**Calculated work function, surface energy and maximum atomic spin moment of films with (11-20) faces that contain copper**

The table lists the work function, surface energy and maximum atomic spin moment of 8 films with (11-20) faces that contain copper. All values were calculated with PBEsol in Quantum ESPRESSO.

\begin{tabular}{lrrrrr}
\hline
crystal & crystal structure & film & work function (eV) & surface energy (J/m²) & max. spin moment of an atom (μB) \\
\hline
CoCuPt(11-20) & P3m1 & 5.3 Å & 4.8 & 2.2 & 1.98 \\
CrCuSe2(11-20) & R3m & 7.4 Å & 4.8 & 0.6 & 2.88 \\
CoCu(11-20) & WC type & 4.9 Å & 4.6 & 2.3 & 1.89 \\
CrCuS2(11-20) & R3m & 5.2 Å & 5.0 & 0.8 & 2.73 \\
CoNiCu(11-20) & P3m1 & 4.9 Å & 4.5 & 2.5 & 1.91 \\
Co2Cu(11-20) & CdI2 type & 4.9 Å & 4.5 & 2.6 & 1.88 \\
NiCu(11-20) & R-3m & 6.2 Å & 4.6 & 2.4 & 0.56 \\
FeCu(11-20) & R-3m & 6.2 Å & 4.4 & 2.3 & 2.83 \\
\hline
\end{tabular}

No crystal in the table has a work function above that of CrCuS2(11-20), which is 5.0 eV. No crystal has one below that of FeCu(11-20), which is 4.4 eV. As a rule, a higher surface energy goes with a smaller work function in this table. The tendency does not hold for CoNiCu(11-20) and FeCu(11-20). The surface energy of CoNiCu(11-20) is 2.5 J/m², that of FeCu(11-20) is 2.3 J/m². The work function of CoNiCu(11-20) is 4.5 eV, that of FeCu(11-20) is 4.4 eV, so it is larger for CoNiCu(11-20).